The table below lists Debye temperature and mean nearest-neighbour distance for 9 crystals that contain cadmium, all calculated at the LDA level with SIESTA.

```json
[
  {"crystal": "ZnCdSn2O4 (P4/mmm)", "elastic Debye temperature (K)": 333.4, "mean nearest-neighbour distance (Å)": 2.36},
  {"crystal": "ZnCdO2 (P3m1)", "elastic Debye temperature (K)": 271.5, "mean nearest-neighbour distance (Å)": 1.99},
  {"crystal": "CdHgSeS (Ima2)", "elastic Debye temperature (K)": 163.0, "mean nearest-neighbour distance (Å)": 2.55},
  {"crystal": "Cd2SO (P4/mmm)", "elastic Debye temperature (K)": 329.7, "mean nearest-neighbour distance (Å)": 2.47},
  {"crystal": "MgCdGe2As4 (I-4)", "elastic Debye temperature (K)": 268.7, "mean nearest-neighbour distance (Å)": 2.48},
  {"crystal": "CdSe (zinc blende)", "elastic Debye temperature (K)": 183.8, "mean nearest-neighbour distance (Å)": 2.61},
  {"crystal": "Mg3CdTe3Se (Pmm2)", "elastic Debye temperature (K)": 187.5, "mean nearest-neighbour distance (Å)": 2.68},
  {"crystal": "InCdAsTe (R3m)", "elastic Debye temperature (K)": 197.7, "mean nearest-neighbour distance (Å)": 2.63},
  {"crystal": "ZnCd2Hg2Se5 (Imm2)", "elastic Debye temperature (K)": 161.3, "mean nearest-neighbour distance (Å)": 2.57}
]
```

Among these crystals, ZnCdSn2O4 has the highest Debye temperature (333.4 K) and ZnCd2Hg2Se5 the lowest (161.3 K). As a rule, a larger mean nearest-neighbour distance goes along with a lower Debye temperature in this table. For Mg3CdTe3Se and ZnCd2Hg2Se5, things go the other way: Mg3CdTe3Se leads in mean nearest-neighbour distance with 2.68 Å against 2.57 Å, but its Debye temperature is higher, at 187.5 K compared with 161.3 K. Taking the 3 crystals that contain oxygen separately, their mean Debye temperature is 311.5 K, and that of the others 193.7 K.